This section looks at 18 crystals that contain zirconium. For each of them, the formation energy, density, density of states near the Fermi level and volume per atom were calculated with SCAN, using VASP 6.6.1.

\begin{tabular}{lrrrr}
\hline
crystal & formation energy (eV/atom) & density (g/cm³) & DOS within 0.2 eV of the Fermi level (states/eV per atom) & volume per atom (Å³) \\
\hline
ZrPb3 (I4/mmm) & -0.048 & 11.2 & 0.57 & 26.4 \\
ZrWGe (P3m1) & 0.098 & 10.4 & 0.49 & 18.4 \\
ZrWSi (P3m1) & 0.081 & 9.4 & 0.49 & 17.9 \\
ZrAl3 (I4/mmm) & -0.493 & 4.1 & 0.32 & 17.4 \\
ZrHfAl4 (F-43m) & -0.527 & 6.1 & 0.32 & 17.2 \\
Zr2HfNbSi4 (Pm) & -0.815 & 7.0 & 0.38 & 16.8 \\
ZrMoSi2 (Pmm2) & -0.314 & 6.2 & 0.44 & 16.3 \\
ZrInNi2 (P6\_3/mmc) & -0.476 & 8.6 & 0.59 & 15.7 \\
Zr2HfTiN2 (Amm2) & -1.409 & 8.1 & 0.47 & 14.9 \\
Zr2TiTaN2 (Amm2) & -1.299 & 8.5 & 0.43 & 14.4 \\
BaSrZrNbO6 (F-43m) & -3.347 & 5.9 & 0.22 & 14.1 \\
ZrWN (P3m1) & -0.668 & 11.6 & 0.31 & 13.9 \\
ZrN (rock salt) & -2.004 & 7.3 & 0.32 & 12.0 \\
ZrN (NiAs type) & -1.961 & 7.3 & 0.26 & 12.0 \\
Zr2Hf3N5 (R-3m) & -1.986 & 11.3 & 0.32 & 11.6 \\
ZrHfCrN3 (I4mm) & -1.612 & 9.1 & 0.29 & 11.1 \\
ZrTiTa2N4 (Pmm2) & -1.541 & 10.9 & 0.33 & 10.6 \\
ZrB2 (P6/mmm) & -1.049 & 6.1 & 0.10 & 10.2 \\
\hline
\end{tabular}

- When the crystals are compared, those with a higher density of states near the Fermi level usually also show a larger volume per atom, though there may be exceptions.
- ZrTiTa2N4 and BaSrZrNbO6 go against this tendency. ZrTiTa2N4 has the higher density of states near the Fermi level of the two (0.33 states/eV per atom against 0.22 states/eV per atom), but its volume per atom (10.6 Å³) is smaller than that of BaSrZrNbO6 (14.1 Å³).
- Zr2HfTiN2 and ZrAl3 also go against the tendency. Although Zr2HfTiN2 has a higher density of states near the Fermi level than ZrAl3, at 0.47 states/eV per atom versus 0.32 states/eV per atom, the volume per atom of Zr2HfTiN2 is smaller, with 14.9 Å³ against 17.4 Å³ for ZrAl3.
- Among these crystals, the density of states near the Fermi level is highest for ZrInNi2 (0.59 states/eV per atom) and lowest for ZrB2 (0.10 states/eV per atom).